## A table of minimum optical phonon frequency, Young's modulus, Poisson's ratio and longitudinal speed of sound for crystals of three elements

We calculated the minimum optical phonon frequency, Young's modulus, Poisson's ratio and longitudinal speed of sound for 9 crystals of three elements and collected the results in the table below. The method was PET-OMat-S, and the program was UPET 0.3.1.

```
crystal   structure  min. optical phonon at Γ (cm⁻¹)  Young's modulus (GPa)  Poisson's ratio  longitudinal speed of sound (km/s)
ZrRu2Si2     I4/mmm                              100                 204.72             0.32                                6.26
NiIr2Si6     I4/mmm                               91                 101.83             0.40                                5.33
LiAu2H6        P321                              −67                  65.31             0.28                                3.23
ZnFe2Se4     spinel                              −30                  75.33             0.31                                4.13
Ta3NbSi2       Fmm2                               94                 278.04             0.28                                5.50
TiCoN2         P3m1                              129                 164.51             0.38                                7.30
Mn4Co3Pt     P4/mmm                               82                 210.30             0.33                                5.63
Al2NiCu4        R3m                               56                 118.87             0.34                                5.18
Ti2GaRh        Pmmm                              110                 100.99             0.38                                5.13
```

The highest minimum optical phonon frequency in the table belonged to TiCoN2, with 129 cm⁻¹, and the lowest to LiAu2H6, with −67 cm⁻¹. When we sorted the crystals by minimum optical phonon frequency, the longitudinal speed of sound mostly rose along with it: where the minimum optical phonon frequency was higher, the longitudinal speed of sound was usually higher too. Not all crystals followed this. Compared with Mn4Co3Pt, Ti2GaRh had a higher minimum optical phonon frequency, 110 cm⁻¹ against 82 cm⁻¹, and still a lower longitudinal speed of sound, 5.13 km/s against 5.63 km/s. As a reminder for beginners, the negative entries in the phonon table were not real negative frequencies. They marked imaginary frequencies, and these told us that the structure was unstable in this form.